Calculated maximum gap near the Fermi level and maximum atomic spin moment of point defects in crystals that contain tin

This table lists 9 point defects in crystals that contain tin with their maximum gap near the Fermi level and maximum atomic spin moment. All values were calculated with r2SCAN in the unnamed plane-wave code.

```
crystal,crystal structure,defect,max. gap near the Fermi level (eV),max. spin moment of an atom (μB)
ZnSnO3,R3c,"Al-doped, cell of 40 atoms",2.119,0.095
MgSnO3,R-3,25% Al,3.753,0.172
Sn2O3,–,"Sb-doped, sheet, cell of 30 atoms",1.224,0.178
Au2SnS3,Cc,"Au vacancy (site 2 of 2), cell of 35 atoms",1.385,0.226
Ge2SnN4,P2_1/m,"Ga-doped, cell of 42 atoms",1.384,0.232
GeSn3O8,Cmmm,"Sn vacancy (site 1 of 2), cell of 47 atoms",1.652,0.508
SnO2,rutile,3.12% P,0.903,0.532
Sn3PbO8,Cmmm,"Sn vacancy (site 2 of 2), cell of 23 atoms",0.521,0.589
Ti3SnO8,Immm,12.5% N,1.018,0.662
```

At the top end of the maximum gap near the Fermi level range stands MgSnO3 with 25% Al with 3.753 eV. The bottom end is the Sn vacancy in Sn3PbO8 with 0.521 eV. A larger maximum atomic spin moment usually comes with a smaller maximum gap near the Fermi level in this table, with some exceptions. Against this tendency, the Sn vacancy in GeSn3O8 has a larger maximum atomic spin moment than Sb-doped Sn2O3 (0.508 μB against 0.178 μB) but a larger maximum gap near the Fermi level (1.652 eV against 1.224 eV).